Shear modulus, volume per atom and transverse speed of sound in crystals of two elements

Here are 6 crystals of two elements, each with its shear modulus, volume per atom and transverse speed of sound. None of these numbers is measured. They come from r2SCAN calculations that I ran in GPAW.

```
crystal,structure,shear modulus (GPa),volume per atom (Å³),transverse speed of sound (km/s)
CuBr,rock salt,14.26,19.317,1.52
InSb,zinc blende,23.04,35.004,2.02
Li2Se,antifluorite,27.88,18.064,3.13
LiPd7,Fm-3m,48.03,14.706,2.13
Cu7W,Fm-3m,56.60,12.363,2.32
Si3C5,P-43m,231.85,9.190,8.43
```

I see a general tendency for the shear modulus to be lower when the volume per atom is larger. It is a tendency, not a law. InSb and CuBr break the pattern. With 35.004 Å³, InSb has the larger volume per atom (against 19.317 Å³ for CuBr), while its shear modulus of 23.04 GPa is higher than the 14.26 GPa of CuBr. Of all the crystals in the table, InSb has the largest volume per atom, 35.004 Å³. The smallest volume per atom, 9.190 Å³, belongs to Si3C5.